### How crystals of space group I-42d differ in elastic constant C13, density and maximum zone-centre phonon frequency without LO shift

None of the values below were measured. The elastic constant C13, density and maximum zone-centre phonon frequency without LO shift of these 13 crystals of space group I-42d were calculated with PET-MAD-S 1.6 in UPET 0.3.1.

| crystal | C13 (GPa) | density (g/cm³) | max. phonon at Γ, no LO shift (cm⁻¹) |
|---|---|---|---|
| In2AsP | 49 | 5.15 | 313.91 |
| Hf2GeN4 | 100 | 9.17 | 813.32 |
| AgBO2 | 154 | 6.78 | 980.54 |
| TlCuTe2 | 39 | 6.92 | 177.14 |
| TiSn2N4 | 120 | 5.65 | 777.58 |
| GeSnP2 | 24 | 4.68 | 351.71 |
| LiGaS2 | 40 | 2.92 | 377.45 |
| YCuTe2 | 44 | 5.12 | 178.39 |
| AgGaS2 | 53 | 4.66 | 345.45 |
| Hf2SiN4 | 115 | 8.59 | 850.81 |
| SiSnAs2 | 33 | 5.04 | 394.35 |
| ZnSnAs2 | 44 | 5.48 | 236.12 |
| AgPN2 | 144 | 6.25 | 1067.70 |

By and large, the higher the elastic constant C13, the higher the maximum zone-centre phonon frequency without LO shift. In2AsP and SiSnAs2 go against this tendency. In2AsP has the higher elastic constant C13 (49 GPa against 33 GPa), yet its maximum zone-centre phonon frequency without LO shift is lower than that of SiSnAs2: 313.91 cm⁻¹ compared with 394.35 cm⁻¹. Looking at elastic constant C13 alone, AgBO2 leads with 154 GPa, and GeSnP2 trails with 24 GPa. For elastic constant C13, the 4 crystals that contain nitrogen average 120 GPa, against 53 GPa for the others.